**Lattice parameter c, elastic constant C33, Young's modulus and elastic constant C11 for a set of crystals of space group P6/mmm that contain indium**

The values of lattice parameter c, elastic constant C33, Young's modulus and elastic constant C11 in this table are calculated, not measured. They come from PBEsol runs in the unnamed plane-wave code for 6 crystals of space group P6/mmm that contain indium.

| crystal | c (Å) | C33 (GPa) | Young's modulus (GPa) | C11 (GPa) |
|---|---|---|---|---|
| NaIn2 | 3.4261 | 34.8 | 29.7 | 55.96 |
| In2Ni3Ag | 4.3004 | 222.9 | 111.0 | 172.47 |
| In2Ni3Au | 4.3385 | 221.8 | 123.8 | 204.19 |
| In2Ni3Sb | 4.3649 | 209.2 | 127.6 | 191.74 |
| In2Ni3Sn | 4.3720 | 222.0 | 144.8 | 209.67 |
| InNi3Sn2 | 4.2162 | 246.9 | 152.7 | 201.52 |

The elastic constant C11 and the lattice parameter c tend to rise together. Some crystals do not follow this. In2Ni3Au and In2Ni3Sb do not fit the tendency. The elastic constant C11 is 204.19 GPa for In2Ni3Au and 191.74 GPa for In2Ni3Sb. The lattice parameter c is 4.3385 Å for In2Ni3Au and 4.3649 Å for In2Ni3Sb, so the lattice parameter c of In2Ni3Au is smaller. The largest lattice parameter c here is 4.3720 Å, for In2Ni3Sn. The smallest is 3.4261 Å, for NaIn2.